A table of minimum direct gaps for crystals with the wurtzite structure

Using PW91 in FLEUR, we obtained the minimum direct gaps of 7 crystals with the wurtzite structure. The table shows them. The structures come from an earlier relaxation with PBE. Mean atomic masses are taken from the formula alone.

\begin{tabular}{lrr}
\hline
crystal & mean atomic mass (u) & minimum direct gap (eV) \\
\hline
AlN & 20 & 4.080 \\
SiC & 20 & 3.971 \\
MgS & 28 & 3.375 \\
MgTe & 76 & 2.356 \\
GaN & 42 & 1.716 \\
SnC & 65 & 0.778 \\
InP & 73 & 0.454 \\
\hline
\end{tabular}

Crystals with a larger minimum direct gap tend to have a lower mean atomic mass. MgTe and SnC go against this trend. The minimum direct gap of MgTe is larger (2.356 eV against 0.778 eV). Yet its mean atomic mass is higher: 76 u against 65 u. The minimum direct gap ranges from 0.454 eV for InP to 4.080 eV for AlN.